Computed minimum direct gap and ionisation energy for films that contain silicon

Using PBE0@PBE in GPAW, we calculated the minimum direct gap and ionisation energy of 14 films that contain silicon, and the results are collected in the table below. The crystal structures had already been relaxed with PBE before these calculations were made.

```
crystal         crystal structure                    film  minimum direct gap (eV)  ionisation energy (eV)
SiGe5(100)                   Imm2         6.1 Å, H-capped                      2.8                     5.4
Si5Ge(11-20)                 P3m1         7.8 Å, H-capped                      2.5                     5.4
Si3Ge(11-20)                 P3m1         7.8 Å, H-capped                      3.4                     5.5
SiC(110)              zinc blende         7.8 Å, H-capped                      3.8                     6.1
LiSi2N3(110)                    –  9 Å, Li at the surface                      5.9                     6.8
MgSiO3(0001)                  R-3                   9.1 Å                      6.4                     6.9
ZnSiN2(11-20)                 R3m                   4.6 Å                      3.4                     7.0
Si2GeN4(010)               P2_1/m                   4.5 Å                      2.6                     7.2
Si3N4(0001)                P6_3/m                   5.9 Å                      4.4                     7.4
Si2SeO3(0001)                   –  7 Å, Se at the surface                      4.3                     7.6
NbSi2BiO8(100)              I-4m2                  10.3 Å                      4.1                     7.8
SiGeO4(010)                  Cmmm                   9.3 Å                      4.5                     9.3
ZrSiO4(110)              I4_1/amd                   9.4 Å                      7.1                     9.5
HfSiO4(110)              I4_1/amd                   4.7 Å                      6.5                     9.5
```

The ionisation energy and the minimum direct gap move together for most of these crystals, a higher ionisation energy generally coming with a larger minimum direct gap. One pair that breaks the pattern is NbSi2BiO8(100) and MgSiO3(0001). Although NbSi2BiO8(100) has a higher ionisation energy (7.8 eV, compared with 6.9 eV for MgSiO3(0001)), its minimum direct gap is smaller (4.1 eV, compared with 6.4 eV). The same thing happens with Si2GeN4(010) and SiC(110), whose ionisation energies are 7.2 eV and 6.1 eV respectively. Despite the higher ionisation energy, Si2GeN4(010) ends up with a minimum direct gap of 2.6 eV, which is smaller than the 3.8 eV of SiC(110).